Each of the 7 films with (0001) faces that contain nickel below appears with its maximum atomic spin moment and work function, computed with PBEsol in Quantum ESPRESSO.

| crystal | crystal structure | film | max. spin moment of an atom (μB) | work function (eV) |
|---|---|---|---|---|
| NiAgAu(0001) | – | 14 Å, Ni at the surface | 0.65 | 4.9 |
| Ni(0001) | hcp | 10.0 Å | 0.76 | 5.2 |
| NiPdPt(0001) | – | 13 Å, Pd at the surface | 0.97 | 5.1 |
| CoNi2(0001) | P-3m1 | 12.0 Å | 1.80 | 5.0 |
| NiPtRh(0001) | – | 13 Å, Rh at the surface | 1.00 | 5.2 |
| NiPtIr(0001) | – | 13 Å, Ir at the surface | 0.84 | 5.6 |
| NiPt2(0001) | CdI2 type | 6.5 Å | 1.04 | 5.5 |

Of all entries, CoNi2(0001) has the largest maximum atomic spin moment (1.80 μB) and NiAgAu(0001) the smallest (0.65 μB). No clear connection between maximum atomic spin moment and work function appears in these data.